Each row holds one of 13 films with (101) faces, with its density of states near the Fermi level, surface energy, work function and maximum atomic spin moment as calculated by PBEsol in VASP.

| crystal | crystal structure | film | DOS within 0.2 eV of the Fermi level (states/eV per atom) | surface energy (J/m²) | work function (eV) | max. spin moment of an atom (μB) |
|---|---|---|---|---|---|---|
| Gd2BiO2(101) | I4/mmm | 7.4 Å | 0.28 | 1.0 | 2.66 | 6.8 |
| Sm2SbO2(101) | I4/mmm | 3.7 Å | 3.38 | 0.8 | 3.80 | 5.1 |
| FePt(101) | P4/mmm | 10.9 Å | 0.85 | 2.1 | 5.18 | 3.0 |
| LaMn2Ge2(101) | I4/mmm | 11.3 Å | 0.75 | 1.6 | 4.53 | 3.0 |
| CsMn2P2(101) | I4/mmm | 10.9 Å | 0.61 | 1.0 | 3.84 | 2.9 |
| MnAl(101) | P4/mmm | 6.4 Å | 0.77 | 2.0 | 4.68 | 2.8 |
| LaMn2Si2(101) | I4/mmm | 11.1 Å | 0.79 | 2.0 | 4.61 | 2.7 |
| BaFe2As2(101) | I4/mmm | 3.7 Å | 0.76 | 1.1 | 4.17 | 2.1 |
| FeSn2(101) | I4/mcm | 8.1 Å | 0.81 | 0.9 | 4.22 | 2.1 |
| FeGe2(101) | I4/mcm | 7.5 Å | 0.60 | 1.3 | 4.50 | 1.4 |
| Al4GaCo5(101) | P4/mmm | 11.1 Å | 0.61 | 2.9 | 4.11 | 1.3 |
| CaCo2As2(101) | I4/mmm | 11.0 Å | 0.71 | 1.2 | 4.61 | 0.2 |
| NbNiGe2(101) | P4/nmm | 10.1 Å | 0.78 | 2.0 | 4.82 | 0.0 |

The surface energy and the work function tend to rise together: a higher surface energy usually comes with a larger work function. Al4GaCo5(101) and CaCo2As2(101) run against this tendency: Al4GaCo5(101) has the higher surface energy (2.9 J/m² against 1.2 J/m²), yet its work function is smaller (4.11 eV against 4.61 eV).